**Crystals of space group Fm-3m that contain oxygen: minimum optical phonon frequency, lattice parameter a and formation energy**

We calculated the minimum optical phonon frequency, lattice parameter a and formation energy of 13 crystals of space group Fm-3m that contain oxygen. The method was SevenNet-0, and the program was SevenNet.

```
crystal	min. optical phonon at Γ (cm⁻¹)	a (Å)	formation energy (eV/atom)
Zn6SnPbO2	-209	8.7408	-0.100
SrZrRu2O6	-361	7.8547	-1.442
TiSn2BiO6	-206	8.2864	-1.487
Ba2RuSnO6	36	8.2868	-1.956
ZrNbPb2O6	-101	8.3192	-2.186
TaAlPb2O6	-38	7.9187	-2.238
Ba2TiRuO6	111	8.0908	-2.463
Ba2ScRuO6	105	8.2326	-2.492
Mg2ZrHfO6	-281	8.2023	-2.545
BaSrNb2O6	64	8.2452	-2.796
Ba2NbAlO6	125	8.0773	-2.916
Ca2TaAlO6	-190	7.7403	-3.061
Ca6ZrO8	109	9.6358	-3.074
```

Of all crystals listed, Ca6ZrO8 has the largest lattice parameter a (9.6358 Å). Ca2TaAlO6 has the smallest lattice parameter a (7.7403 Å). No clear trend links the lattice parameter a to the formation energy here.

A negative entry among the phonon frequencies marks an imaginary mode. Such a mode means that this form of the structure is not stable. These calculations say nothing about whether all the crystals can be made. A few of them exist only on paper.